**Calculated mean nearest-neighbour distance, formation energy and density of crystals of two elements**

The table collects PBE+D3(BJ) results from Quantum ESPRESSO for the mean nearest-neighbour distance, formation energy and density of 8 crystals of two elements. Unlike the other columns, the mean atomic mass comes directly from the formula rather than from the calculations.

<table>
<tr><th>crystal</th><th>structure</th><th>mean nearest-neighbour distance (Å)</th><th>formation energy (eV/atom)</th><th>mean atomic mass (u)</th><th>density (g/cm³)</th></tr>
<tr><td>HgO</td><td>rock salt</td><td>2.444</td><td>−0.19</td><td>108</td><td>12.31</td></tr>
<tr><td>GaN</td><td>WC type</td><td>2.164</td><td>0.35</td><td>42</td><td>6.91</td></tr>
<tr><td>BiS2</td><td>P6_3/mmc</td><td>2.799</td><td>−0.06</td><td>91</td><td>6.38</td></tr>
<tr><td>ZnSe2</td><td>Pa-3</td><td>2.465</td><td>−0.34</td><td>74</td><td>6.04</td></tr>
<tr><td>GeC</td><td>P6_3mc</td><td>1.979</td><td>0.34</td><td>42</td><td>5.88</td></tr>
<tr><td>ZnO</td><td>P4_2/mnm</td><td>1.951</td><td>−1.39</td><td>41</td><td>5.36</td></tr>
<tr><td>GeSe2</td><td>P4_2/nmc</td><td>2.405</td><td>−0.20</td><td>77</td><td>5.12</td></tr>
<tr><td>GaS</td><td>R-3m</td><td>2.344</td><td>−0.73</td><td>51</td><td>3.94</td></tr>
</table>

The mean atomic mass mostly increases along with the mean nearest-neighbour distance: a larger mean nearest-neighbour distance usually comes with a higher mean atomic mass. BiS2 departs from this trend: its mean nearest-neighbour distance is larger than that of HgO (2.799 Å against 2.444 Å), yet its mean atomic mass is lower (91 u against 108 u). Of all crystals listed, BiS2 shows the largest mean nearest-neighbour distance, at 2.799 Å, while ZnO shows the smallest, at 1.951 Å.